What follows are the calculated electronic permittivity, minimum direct gap and formation energy of 6 crystals that contain sulfur. The method was r2SCAN, and the program was the unnamed code. Calculations like these cannot tell whether every one of these crystals can actually be made. Some of them exist only on paper.

| crystal | structure | electronic relative permittivity | minimum direct gap (eV) | formation energy (eV/atom) |
|---|---|---|---|---|
| Al4SeC2S | I-4 | 6.32 | 1.87 | -0.67 |
| KNa2SbS4 | I-42m | 4.05 | 2.50 | -1.00 |
| Th2SN2 | I4/mmm | 7.36 | 2.37 | -2.16 |
| ZnAlAsS | R3m | 6.76 | 1.82 | -0.81 |
| Ga2SiS | I-42d | 10.21 | 1.87 | -0.35 |
| Zn2SeS | P-4m2 | 5.91 | 2.17 | -0.91 |

At the top of the formation energy scale sits Ga2SiS, with -0.35 eV/atom. At the bottom sits Th2SN2, with -2.16 eV/atom. There is a clear tendency here. The formation energy is usually lower when the minimum direct gap is larger. Ga2SiS and ZnAlAsS go against this tendency. Ga2SiS has the larger minimum direct gap, 1.87 eV against 1.82 eV. Yet its formation energy is higher, -0.35 eV/atom against -0.81 eV/atom.